Calculated minimum direct gaps of crystals that contain aluminium

This brief covers 16 crystals that contain aluminium. Their minimum direct gaps, as listed in the table, were calculated with rSCAN in GPAW 26.7.0. The structures used here are those obtained from an earlier relaxation with r2SCAN. The mean atomic mass is not a calculated result but follows directly from the chemical formula.

```
crystal,minimum direct gap (eV),mean atomic mass (u)
GaAlSb2 (Pmc2_1),0.820,85
TaAlFe2 (Heusler),0.714,80
AlInAsP (P3m1),1.658,62
Al5Ga3As8 (P3m1),1.337,59
Al2InSbP2 (Imm2),0.563,59
LuAl2BiO6 (P4/mmm),3.672,53
Al2InAsP2 (P3m1),2.150,51
Al6GaAs6P (Cm),2.011,51
Al2TeC (I-42d),1.081,48
Al2GaAsP2 (P3m1),2.045,43
Al5As3P2 (Imm2),1.668,42
AlGa4InN6 (P3m1),1.281,42
GaAlP2 (Pmc2_1),1.940,40
Al3AsP2 (P3m1),2.894,36
AlGaO3 (R3c),4.811,29
ScAlO3 (R3c),5.311,24
```

Mean atomic mass and minimum direct gap broadly run against each other in this set, with a higher mean atomic mass usually matched by a smaller minimum direct gap. LuAl2BiO6 and Al5As3P2 run against this tendency. The mean atomic mass of LuAl2BiO6 is higher (53 u against 42 u), yet its minimum direct gap is larger (3.672 eV against 1.668 eV). The comparison of Al2InAsP2 with AlGa4InN6 yields a further exception. Of the two, Al2InAsP2 has the higher mean atomic mass, 51 u as opposed to 42 u. Its minimum direct gap, however, is larger: 2.150 eV for Al2InAsP2 against 1.281 eV for AlGa4InN6. In terms of minimum direct gap, ScAlO3 (5.311 eV) and Al2InSbP2 (0.563 eV) mark the two ends of the range.